Calculations with r2SCAN in GPAW provided the formation energy and maximum atomic spin moment of 10 crystals that contain rhodium, which are presented in the following table. The mean atomic mass requires no calculation of the kind reported here, since it is fixed by the chemical formula.

| crystal | mean atomic mass (u) | formation energy (eV/atom) | max. spin moment of an atom (μB) |
|---|---|---|---|
| NiPt2Rh (P3m1) | 137.94 | 0.0167 | 1.14 |
| CoCuRhIr (P3m1) | 104.40 | 0.0182 | 2.19 |
| Co3RhRu (Cm) | 76.16 | 0.1009 | 2.11 |
| Co2NiRhRu (Cm) | 76.11 | 0.0981 | 2.07 |
| CoNi2RhRu (Cm) | 76.06 | 0.0945 | 2.10 |
| Co5RhMo2 (Amm2) | 73.68 | 0.0574 | 1.07 |
| Al4CoPtRh2 (P4/mmm) | 70.97 | −0.9364 | 0.95 |
| Al2CoRh (P4/mmm) | 53.95 | −0.8388 | 0.63 |
| Ca4RhIrO8 (C2/m) | 41.67 | −2.2124 | 0.87 |
| Ca2RhO4 (Cmce) | 35.29 | −2.1939 | 0.64 |

The data suggest a general tendency: where the mean atomic mass is higher, the maximum atomic spin moment is usually larger too. NiPt2Rh and Co3RhRu go against this tendency. NiPt2Rh has the higher mean atomic mass of the two (137.94 u against 76.16 u). Yet its maximum atomic spin moment is smaller: 1.14 μB against 2.11 μB. Crystals that contain ruthenium, 3 in number, show a mean maximum atomic spin moment of 2.09 μB, while the others show 1.07 μB. The maximum atomic spin moment ranges from 0.63 μB for Al2CoRh to 2.19 μB for CoCuRhIr.